Mean nearest-neighbour distance and work function of films with (010) faces that contain molybdenum

The table lists mean nearest-neighbour distance and work function for 7 films with (010) faces that contain molybdenum, calculated with PBEsol in Quantum ESPRESSO.

| crystal | crystal structure | film | mean nearest-neighbour distance (Å) | work function (eV) |
|---|---|---|---|---|
| TiTaMo2(010) | – | 9 Å, Ta at the surface | 2.6438 | 4.903 |
| Ti2Cr3Mo5(010) | – | 11 Å, Ti at the surface | 2.5708 | 4.830 |
| WMo2(010) | Fmmm | 8.9 Å | 2.6556 | 4.812 |
| NbWMo2(010) | Cmmm | 6.7 Å | 2.6904 | 4.805 |
| W2Mo(010) | Fmmm | 4.5 Å | 2.5704 | 4.611 |
| W3MoSi8(010) | Immm | 11.7 Å | 2.5509 | 4.516 |
| ZrHfMo2C4(010) | C2/m | 4.7 Å | 2.1073 | 3.913 |

In this table, a larger work function usually comes with a larger mean nearest-neighbour distance. Not every pair fits. Although the work function of TiTaMo2(010) is larger than that of NbWMo2(010) (4.903 eV, 4.805 eV), its mean nearest-neighbour distance, 2.6438 Å, is smaller than the 2.6904 Å of NbWMo2(010). No crystal in the table exceeds NbWMo2(010) in mean nearest-neighbour distance (2.6904 Å), and none falls below ZrHfMo2C4(010) (2.1073 Å).